Here we look at 8 films with (001) faces that contain carbon. For each one, PBE calculations in VASP 6.6.1 gave the work function and density of states near the Fermi level shown in the table. The structures used here come from an earlier relaxation with PBEsol, a different method.

```
crystal	crystal structure	film	work function (eV)	DOS within 0.2 eV of the Fermi level (states/eV per atom)
SnC(001)	Pnnm	5.3 Å	4.351	0.5
Ti2CN(001)	Pmmn	18.1 Å	3.834	0.3
Zr3CN2(001)	I4/mmm	13.8 Å	2.415	0.3
Ti3CN2(001)	Immm	18.0 Å	2.906	0.4
Hf3C2N(001)	I4/mmm	6.9 Å	3.290	0.2
Ta2NbC3(001)	Immm	4.7 Å	4.174	0.7
WC(001)	Cmcm	8.9 Å	4.647	0.6
NbC(001)	rock salt	13.3 Å	3.686	0.3
```

There is a clear tendency in the table. Crystals whose work function is larger usually have a density of states near the Fermi level that is higher. An exception is Ti2CN(001): its work function is larger than that of Ti3CN2(001) (3.834 eV against 2.906 eV), yet its density of states near the Fermi level is lower (0.3 states/eV per atom against 0.4 states/eV per atom). The same happens with Hf3C2N(001) and Zr3CN2(001): the work function of Hf3C2N(001) is larger (3.290 eV against 2.415 eV), but its density of states near the Fermi level of 0.2 states/eV per atom is lower than the 0.3 states/eV per atom of Zr3CN2(001). Averaged over the 4 crystals that contain nitrogen, the density of states near the Fermi level is 0.3 states/eV per atom. The remaining crystals average 0.5 states/eV per atom. Ta2NbC3(001) has the highest density of states near the Fermi level, 0.7 states/eV per atom, and Hf3C2N(001) the lowest, 0.2 states/eV per atom.